**Crystals of space group Pm that contain oxygen and their calculated minimum direct gap and volume per atom**

The table below lists the minimum direct gap and volume per atom of 12 crystals of space group Pm that contain oxygen, all calculated with PBEsol in VASP.

```
crystal       minimum direct gap (eV)  volume per atom (Å³)
AlIn3O6                         0.763                 12.15
WGeO5                           1.324                 11.35
BaSrTi2O6                       2.329                 12.32
ZrSnPb2O6                       2.582                 14.15
Hf2SiGeO8                       2.564                 10.47
KNbO3                           2.752                 12.83
K2La2SiC3O12                    3.347                 13.90
Hf2SiPbO8                       1.421                 11.60
Ca2ZrSnO6                       3.043                 13.68
BaHf2PbO6                       3.907                 14.21
KNaH2O2                         2.841                 13.16
Hf2SiSnO8                       2.743                 11.17
```

Crystals with a larger volume per atom tend to have a larger minimum direct gap as well, although the trend is not without exceptions. AlIn3O6 and Hf2SiGeO8 show that the rule can fail. The volume per atom is larger for AlIn3O6 (12.15 Å³) than for Hf2SiGeO8 (10.47 Å³), whereas the minimum direct gap is smaller for AlIn3O6 (0.763 eV) than for Hf2SiGeO8 (2.564 eV). ZrSnPb2O6 and BaHf2PbO6 have nearly the same volume per atom (14.15 Å³ and 14.21 Å³), but clearly different values of minimum direct gap, 2.582 eV and 3.907 eV. The largest minimum direct gap in the table belongs to BaHf2PbO6 (3.907 eV), the smallest to AlIn3O6 (0.763 eV). Down one group of the periodic table, the minimum direct gap changes direction along the way: Hf2SiGeO8 2.564 eV, Hf2SiSnO8 2.743 eV, Hf2SiPbO8 1.421 eV.